Table of minimum optical phonon frequency and mean nearest-neighbour distance for crystals of space group Pmm2

Table lists 15 crystals of space group Pmm2 with minimum optical phonon frequency and mean nearest-neighbour distance, calculated with PBEsol in GPAW 26.7.0. The mean atomic mass needs no calculation and is given from the formula.

```
crystal	mean atomic mass (u)	min. optical phonon at Γ (cm⁻¹)	mean nearest-neighbour distance (Å)
LiScTeS	53	75	2.50
InCuSeS	72	53	2.37
TaNbN2	75	209	2.21
Ba2TaBiO6	76	22	2.13
Si3Ge5	56	77	2.41
Ge2SeS	64	-83	2.59
ZrHfSeO3	66	51	2.12
AlGaIn2As4	78	52	2.51
AlInBiAs	106	38	2.61
AuAsPI	107	25	2.56
CaTi2PbO6	44	81	1.96
Al2In2Bi3P	118	27	2.62
PbSnS2	98	-83	2.83
HfNbN2	75	164	2.23
Hg4Te3S	152	18	2.69
```

In most rows a larger mean nearest-neighbour distance goes with a lower minimum optical phonon frequency. Counterexample: mean nearest-neighbour distance of LiScTeS is larger than that of Ba2TaBiO6 (2.50 Å, 2.13 Å), yet the minimum optical phonon frequency of LiScTeS is higher (75 cm⁻¹, 22 cm⁻¹). Mean minimum optical phonon frequency: −4 cm⁻¹ for the 5 crystals that contain sulfur, 75 cm⁻¹ for the others. Similar mean nearest-neighbour distance, different minimum optical phonon frequency: Ge2SeS (2.59 Å, −83 cm⁻¹) and AlInBiAs (2.61 Å, 38 cm⁻¹).

Convention for the table: imaginary phonon frequencies are given with a negative sign. Their presence indicates that the structure is not stable in this form.